Calculated maximum atomic spin moment, band gap and ionisation energy for single layers

This log entry collects the maximum atomic spin moment, band gap and ionisation energy of 9 single layers, calculated at the r2SCAN+rVV10 level in VASP. The geometries used here come from an earlier relaxation with PBE+D3(BJ).

\begin{tabular}{lrrr}
\hline
crystal & max. spin moment of an atom (μB) & band gap (eV) & ionisation energy (eV) \\
\hline
MnC2O6 & 3.03 & 2.045 & 8.88 \\
MnBi2Te4 & 4.34 & 1.014 & 4.97 \\
NiPS3 & 1.38 & 0.773 & 5.65 \\
MnBiSbTe4 & 4.32 & 0.772 & 4.73 \\
TiIrBr6 & 0.90 & 0.625 & 5.39 \\
CrI2 & 3.84 & 0.515 & 4.86 \\
CrGeTe3 & 3.27 & 0.502 & 5.04 \\
TiBr3 & 0.89 & 0.492 & 5.49 \\
VClO & 1.87 & 0.163 & 5.59 \\
\hline
\end{tabular}

MnC2O6 has the highest ionisation energy of the set, 8.88 eV, while the lowest ionisation energy is that of MnBiSbTe4, 4.73 eV. On the whole, ionisation energy and maximum atomic spin moment move in opposite directions. Where the ionisation energy is higher, the maximum atomic spin moment is mostly smaller. An exception is MnC2O6 against TiIrBr6. Its ionisation energy is higher (8.88 eV against 5.39 eV), yet its maximum atomic spin moment is larger (3.03 μB against 0.90 μB).